### Computed minimum direct gap, ionisation energy and electron affinity for films that contain titanium

Here are minimum direct gap, ionisation energy and electron affinity of 8 films that contain titanium. Every number comes from an HSEsol calculation in the unnamed plane-wave code. The input structures are PBEsol-relaxed.

```
crystal          crystal structure                     film  minimum direct gap (eV)  ionisation energy (eV)  electron affinity (eV)
Ti3S2O4(001)                     –    7 Å, S at the surface                    2.004                   7.574                     5.6
Ti3Se2O4(001)                    –   7 Å, Se at the surface                    1.422                   6.759                     5.3
TiPtSi(010)                   Pnma                    3.8 Å                    0.213                   4.577                     4.4
Hf2Ti2SeO7(100)                  –  12 Å, Se at the surface                    2.279                   6.536                     4.3
TiO2(001)                        –    7 Å, O at the surface                    3.284                   7.206                     4.3
Hf2Ti2TeO7(100)                  –  12 Å, Te at the surface                    1.248                   5.443                     4.2
ZrTiPb2O6(010)                Amm2                    4.0 Å                    2.511                   5.752                     3.3
HfTiO4(100)                      –   12 Å, O at the surface                    5.251                   8.348                     3.1
```

The largest minimum direct gap in the table belongs to HfTiO4(100) (5.251 eV), the smallest to TiPtSi(010) (0.213 eV). Sorting by minimum direct gap roughly sorts by ionisation energy as well, with a larger minimum direct gap usually meaning a higher ionisation energy. ZrTiPb2O6(010) and Ti3S2O4(001) do not fit the tendency. The minimum direct gap of ZrTiPb2O6(010) is larger (2.511 eV against 2.004 eV), while its ionisation energy is lower (5.752 eV against 7.574 eV).